Films that contain aluminium: electron affinity and minimum direct gap

The table lists the electron affinity and minimum direct gap of 13 films that contain aluminium, which we calculate with PBE0@PBE in GPAW 26.7.0. The crystal structures stem from an earlier PBE relaxation.

| crystal | crystal structure | film | electron affinity (eV) | minimum direct gap (eV) |
|---|---|---|---|---|
| AlBN2(11-20) | P3m1 | 8.6 Å | 1.767 | 4.6 |
| AlGaO3(0001) | R-3 | 17.9 Å | 2.134 | 6.1 |
| TaAlO4(010) | Pbcn | 5.7 Å | 2.182 | 7.0 |
| AlGaB2N4(11-20) | P3m1 | 4.3 Å | 2.720 | 3.5 |
| AlB2N3(100) | I-4m2 | 5.4 Å | 2.797 | 5.0 |
| AlGa2As2P(11-20) | P3m1 | 4.0 Å | 3.030 | 3.3 |
| AlB2P3(110) | Cmc2_1 | 15.5 Å | 3.484 | 2.8 |
| AlGa5N6(10-10) | P31m | 4.8 Å | 3.540 | 3.2 |
| Al6Ga4As5P5(100) | – | 8 Å, P at the surface | 3.591 | 2.6 |
| AlGaInAs3(010) | Imm2 | 10.4 Å | 3.611 | 2.2 |
| AlGa2P3(010) | Imm2 | 17.5 Å | 3.759 | 3.2 |
| AlGa3BP5(100) | – | 9 Å, B at the surface | 4.064 | 2.3 |
| Al3As2P(11-20) | P3m1 | 6.0 Å | 4.563 | 1.8 |

Crystals with a larger minimum direct gap mostly have a smaller electron affinity. An exception is TaAlO4(010), whose minimum direct gap of 7.0 eV is larger than that of AlBN2(11-20) (4.6 eV), while its electron affinity, 2.182 eV, is larger than that of AlBN2(11-20), 1.767 eV.